We begin with a table of 11 point defects in crystals that contain oxygen. It shows the distance to the site's neighbours and change in volume per atom of each crystal, calculated in UPET with PET-OMat-S.

```
crystal    crystal structure                      defect  mean distance to neighbours (Å)  change in volume (%)
Sr3V2O8                 R-3m  Mo-doped, cell of 26 atoms                            1.797                 1.948
ZrHfO4                 P-4m2  Ti-doped, cell of 24 atoms                            1.887                -2.547
MgZn2O3                 P3m1                    8.33% Ga                            1.916                 0.675
Zr2HfTiO8                I-4  Sb-doped, cell of 48 atoms                            1.927                 0.465
RuO2                I4_1/amd                      25% Sb                            2.058                 4.595
MgZnO2                    P2                      25% Ga                            2.106                 3.395
HfSn3O8                 C222                     4.17% N                            2.124                 0.479
Mg2ZnO3                P-3m1  Cu-doped, cell of 48 atoms                            2.155                 0.079
Ti2CO                   R-3m                      25% Hf                            2.252                 5.863
Zr2TiGeO8               Pmmm                    16.7% La                            2.320                 3.455
LaCuSeO               P4/nmm  As-doped, cell of 32 atoms                            2.429                 0.073
```

If we compare change in volume per atom and distance to the site's neighbours, no consistent pattern emerges in this set. Among these crystals, the distance to the site's neighbours is largest for As-doped LaCuSeO and smallest for Mo-doped Sr3V2O8, with values of 2.429 Å and 1.797 Å respectively.